Table of lattice parameter a, phonon-limited resistivity at 300 K and electron mean free path at 300 K, crystals of space group Pm-3n

Calculations with PBEsol in the unnamed code gave the lattice parameter a, phonon-limited resistivity at 300 K and electron mean free path at 300 K shown here. The set covers 15 crystals of space group Pm-3n.

| crystal | a (Å) | resistivity from phonons at 300 K (μΩ cm) | electron mean free path at 300 K (nm) |
|---|---|---|---|
| Zr3Au | 5.4493 | 49 | 3.0 |
| Ta3Sb | 5.2387 | 56 | 6.4 |
| Nb3Ir | 5.1130 | 39 | 3.9 |
| Nb3Rh | 5.1079 | 49 | 3.7 |
| Mo3Sn | 5.0635 | 17 | 5.8 |
| Mo | 4.9958 | 20 | 5.7 |
| Ti3Pd | 4.9954 | 68 | 1.7 |
| TiMo3 | 4.9880 | 40 | 3.3 |
| AgMo3 | 4.9845 | 32 | 3.3 |
| Ti3Pt | 4.9814 | 67 | 1.9 |
| Mo3Si | 4.8596 | 13 | 7.6 |
| NiMo3 | 4.8303 | 50 | 2.0 |
| V3Ni | 4.6091 | 112 | 1.6 |
| AlCu3 | 4.5962 | 12 | 10.5 |
| V3Co | 4.5901 | 26 | 5.2 |

A longer electron mean free path at 300 K usually goes with a lower phonon-limited resistivity at 300 K in this table. Ta3Sb goes against this. Its electron mean free path at 300 K is longer than that of AgMo3 (6.4 nm against 3.3 nm). Yet its phonon-limited resistivity at 300 K is higher (56 μΩ cm against 32 μΩ cm). Of all entries, AlCu3 shows the longest electron mean free path at 300 K, 10.5 nm. At the other end is V3Ni, with 1.6 nm.